### Density of states near the Fermi level, c-axis product of resistivity and mean free path and mean nearest-neighbour distance of crystals of three elements, calculated values

For 9 crystals of three elements, the density of states near the Fermi level, c-axis product of resistivity and mean free path and mean nearest-neighbour distance given below were calculated at the r2SCAN+rVV10 level using the unnamed code.

```
crystal   structure  DOS within 0.2 eV of the Fermi level (states/eV per atom)  c-axis product of resistivity and mean free path (×10⁻¹⁶ Ω m²)  mean nearest-neighbour distance (Å)
AlCuRh2      P4/mmm                                                      0.944                                                            7.04                                2.553
Al3CoNi2      P-3m1                                                      0.641                                                            7.87                                2.446
NbAlRh2      P4/mmm                                                      0.507                                                            8.59                                2.616
Al3Ni2Ag     P4/mmm                                                      0.305                                                            9.67                                2.521
Al3Co2Ag     P4/mmm                                                      0.470                                                           11.23                                2.496
AlCuPd2      P4/mmm                                                      0.188                                                           12.38                                2.618
NiAuSn2       P-3m1                                                      0.417                                                           13.96                                2.624
AlCuPt2      P4/mmm                                                      0.182                                                           15.39                                2.635
AuRhSn2       P-3m1                                                      0.406                                                           18.34                                2.702
```

Mean nearest-neighbour distance and c-axis product of resistivity and mean free path broadly go together in this set, with a larger mean nearest-neighbour distance usually matched by a larger c-axis product of resistivity and mean free path. AlCuRh2 and Al3Co2Ag run against this tendency. The mean nearest-neighbour distance of AlCuRh2 is larger (2.553 Å against 2.496 Å), yet its c-axis product of resistivity and mean free path is smaller (7.04 ×10⁻¹⁶ Ω m² against 11.23 ×10⁻¹⁶ Ω m²). NbAlRh2 (mean nearest-neighbour distance 2.616 Å, c-axis product of resistivity and mean free path 8.59 ×10⁻¹⁶ Ω m²) and NiAuSn2 (mean nearest-neighbour distance 2.624 Å, c-axis product of resistivity and mean free path 13.96 ×10⁻¹⁶ Ω m²) are nearly matched in the first property and distinct in the second. The c-axis product of resistivity and mean free path ranges from 7.04 ×10⁻¹⁶ Ω m² for AlCuRh2 to 18.34 ×10⁻¹⁶ Ω m² for AuRhSn2.